## Maximum zone-centre phonon frequency without LO shift, volume per atom, elastic constant C11 and elastic constant C12 in a set of crystals that contain silver

For 6 crystals that contain silver, the table gives the maximum zone-centre phonon frequency without LO shift, volume per atom, elastic constant C11 and elastic constant C12. These values come from calculations with PBE, carried out in VASP.

```
crystal   structure  max. phonon at Γ, no LO shift (cm⁻¹)  volume per atom (Å³)  C11 (GPa)  C12 (GPa)
BaAg2Se2     I4/mmm                                   154                25.388       84.3         25
AgSn3         P-6m2                                   117                25.332       60.0         48
ScAgPBr         R3m                                   304                24.291       88.5         22
Sc2AlAg       F-43m                                   244                19.871       61.4         74
MnAg2Sn     Heusler                                   132                18.790       69.7         81
TiGa2Ag     Heusler                                   190                16.771      101.9         84
```

- The elastic constant C12 and the volume per atom tend to run against each other. Where the elastic constant C12 is higher, the volume per atom is mostly smaller.
- The tendency does not always hold. For BaAg2Se2 the elastic constant C12 is 25 GPa, for ScAgPBr it is 22 GPa. The volume per atom of BaAg2Se2 is 25.388 Å³, which is larger than the 24.291 Å³ of ScAgPBr.
- The largest volume per atom in the table belongs to BaAg2Se2, at 25.388 Å³, and the smallest to TiGa2Ag, at 16.771 Å³.